For 11 films with (10-10) faces, the mean nearest-neighbour distance and surface energy were calculated with SevenNet-0, using SevenNet, and are listed in the table.

```
crystal         crystal structure    film  mean nearest-neighbour distance (Å)  surface energy (J/m²)
NiRu(10-10)                  R-3m   3.7 Å                                 2.36                   2.14
Co(10-10)                     hcp   6.4 Å                                 2.45                   2.12
Zr2HfN3(10-10)              P-3m1   8.3 Å                                 2.17                   2.01
HfN(10-10)              NiAs type   8.1 Å                                 2.23                   1.95
HfNi2Sb(10-10)           P6_3/mmc   7.3 Å                                 2.46                   1.59
InAlN2(10-10)                R-3m   5.4 Å                                 1.96                   1.37
MoP(10-10)              NiAs type   8.3 Å                                 2.41                   1.24
Ti2InN3(10-10)              P-3m1   8.0 Å                                 1.97                   1.16
CrPdSb2(10-10)              P-3m1   7.1 Å                                 2.70                   0.56
InSb(10-10)              wurtzite  11.9 Å                                 2.84                   0.29
AlInS3(10-10)                 R-3   5.5 Å                                 2.28                   0.12
```

At 2.84 Å, the mean nearest-neighbour distance of InSb(10-10) is the largest in the set. At the other end is InAlN2(10-10), with 1.96 Å. In this table, the mean nearest-neighbour distance and the surface energy show no clear relation to each other.